Calculated ionisation energy, band gap and electron affinity of films with (11-20) faces

The table lists the ionisation energy, band gap and electron affinity of 16 films with (11-20) faces, calculated with PBE in GPAW 26.7.0. Before these calculations, all structures had been relaxed with r2SCAN.

```
crystal           crystal structure             film  ionisation energy (eV)  band gap (eV)  electron affinity (eV)
CsSbF6(11-20)                   R-3           11.3 Å                     9.4            5.5                    3.93
PbSbAsO6(11-20)                P312            5.2 Å                     6.2            2.9                    3.32
MgTe(11-20)                wurtzite           11.5 Å                     5.9            2.6                    3.25
Al2InAs3(11-20)                P3m1            4.1 Å                     5.5            1.9                    3.61
ZnCdSe2(11-20)                 P3m1            8.2 Å                     5.8            1.8                    4.01
AlGaInAs3(11-20)               P3m1            4.1 Å                     5.2            1.8                    3.42
BaS(11-20)                NiAs type           10.9 Å                     3.9            1.7                    2.20
Mg2PCl(11-20)                 P-6m2            6.7 Å                     4.8            1.6                    3.25
MgHgTeSe(11-20)                 R3m            6.7 Å                     5.3            1.5                    3.83
Cd2PI(11-20)                   P3m1            8.7 Å                     5.2            1.3                    3.89
KSn2AsBr2(11-20)              P-6m2            4.2 Å                     4.4            1.2                    3.23
Si3Ge(11-20)                    R3m  7.8 Å, H-capped                     4.7            1.2                    3.46
GeSnSeS(11-20)                  R3m            6.0 Å                     4.8            0.9                    3.91
Ba2PCl(11-20)                  R-3m            6.9 Å                     2.9            0.5                    2.32
BaAgAs(11-20)              P6_3/mmc            9.0 Å                     3.3            0.4                    2.91
Al2GaAs3(11-20)                P3m1            6.0 Å                     5.2            0.4                    4.79
```

Crystals with a larger band gap mostly have a higher ionisation energy as well, though not without exception. Compare BaS(11-20) and Al2GaAs3(11-20): the band gap is 1.7 eV for BaS(11-20) and 0.4 eV for Al2GaAs3(11-20), yet the ionisation energy of BaS(11-20), 3.9 eV, is lower than that of Al2GaAs3(11-20), 5.2 eV.